For 11 crystals of three elements, the table gives minimum direct gaps as calculated with PBE in Elk. Relaxation of the structures was done separately, with PBEsol. Unlike the other columns, the mean atomic mass comes from the formula alone.

```
crystal,structure,minimum direct gap (eV),mean atomic mass (u)
TiSi2C3,I-4m2,0.848,23
AlBP2,P3m1,1.257,25
AlInP2,Cm,1.637,51
CsKF2,P4/mmm,5.313,53
Si3Ge4Sn,P-43m,0.272,62
MgCdSe2,R-3m,0.835,74
TaNbN2,Imm2,0.672,75
CsPbF3,cubic perovskite,2.712,79
HfPbO3,cubic perovskite,2.478,87
Cd2TeSe,P3m1,0.284,108
RbAu3Se2,P-3m1,1.673,139
```

At 5.313 eV, the minimum direct gap of CsKF2 is the largest in the table. At 0.272 eV, that of Si3Ge4Sn is the smallest. In this table, mean atomic mass and minimum direct gap show no clear relation.